We computed minimum direct gaps with HSE06 in VASP for 13 crystals that contain sulfur, and the table gives the results. Before these calculations, the crystal structures were relaxed with a different method, PBE. The formula alone gives the mean atomic mass, so that column does not depend on the calculations.

| crystal | minimum direct gap (eV) | mean atomic mass (u) |
|---|---|---|
| Zr4SN4O (Cm) | 3.101 | 46.9 |
| CaTi2PbSO5 (Amm2) | 3.045 | 45.5 |
| Y3BePS4 (P-43m) | 2.501 | 48.3 |
| Zn5PbSe3S3 (P3m1) | 2.103 | 72.3 |
| Cu3BiS3 (P2_12_12_1) | 1.546 | 70.8 |
| HfTiS4 (Pc) | 1.441 | 59.1 |
| NaInSO (Pmm2) | 1.427 | 46.5 |
| ZnHgS2 (P3m1) | 1.368 | 82.5 |
| PbS (P6_3mc) | 1.329 | 119.6 |
| PdS (P4_2/mmc) | 1.042 | 69.2 |
| Ba3WS6 (Fm-3m) | 0.747 | 78.8 |
| Zn3Hg5SeS7 (P3m1) | 0.411 | 93.9 |
| Sn8Te3Se3S2 (Pmm2) | 0.367 | 102.1 |

The minimum direct gap runs from 0.367 eV for Sn8Te3Se3S2 up to 3.101 eV for Zr4SN4O. As a rule, crystals with a higher mean atomic mass here have a smaller minimum direct gap, though not every pair follows it. Look at Zn5PbSe3S3 and NaInSO to see that the rule is not strict: Zn5PbSe3S3 has a higher mean atomic mass (72.3 u against 46.5 u), but a larger minimum direct gap (2.103 eV against 1.427 eV). A further counterexample: ZnHgS2 has a higher mean atomic mass than PdS, 82.5 u compared with 69.2 u, and still its minimum direct gap (1.368 eV) is larger than that of PdS (1.042 eV). Taking the 3 crystals that contain oxygen on their own gives a mean minimum direct gap of 2.524 eV, against 1.286 eV for the others. For Zr4SN4O the mean atomic mass is 46.9 u, for NaInSO it is 46.5 u, which is nearly the same. The minimum direct gap, however, is 3.101 eV for Zr4SN4O and 1.427 eV for NaInSO.